**Crystals of the NiAs type: lattice parameter c, volume per atom and density**

For 11 crystals of the NiAs type we calculated the lattice parameter c, volume per atom and density with HSE06, using VASP. The results are collected in the table below.

```
crystal  c (Å)  volume per atom (Å³)  density (g/cm³)
BeSe      5.51                14.563              5.0
AuSn      5.58                23.026             11.4
PdTe      5.69                21.308              9.1
AlAs      5.93                17.958              4.7
BeTe      5.98                18.993              6.0
MgS       6.13                17.548              2.7
AlSb      6.28                23.148              5.3
BaO       6.59                20.404              6.2
ZrS       7.04                17.350              5.9
HgTe      7.30                28.564              9.5
PbTe      7.91                35.147              7.9
```

Of the crystals considered, AuSn has the highest density, at 11.4 g/cm³, whereas MgS, at 2.7 g/cm³, has the lowest. In general, the volume per atom tends to be larger where the density is higher. The comparison of AuSn with PbTe runs counter to this trend. Although AuSn has the higher density of the two (11.4 g/cm³ against 7.9 g/cm³), its volume per atom is smaller (23.026 Å³ against 35.147 Å³). A further exception is BaO: its density of 6.2 g/cm³ is higher than that of AlSb (5.3 g/cm³), yet its volume per atom, 20.404 Å³, is smaller than the 23.148 Å³ found for AlSb. The density equals the mean atomic mass divided by the volume per atom. With the mass in u and the volume in Å³, multiplying by 1.6605 gives the density in g/cm³. Of the crystals in the table, 4 contain tellurium. Their mean density is 8.1 g/cm³, whereas the remaining crystals average 5.9 g/cm³.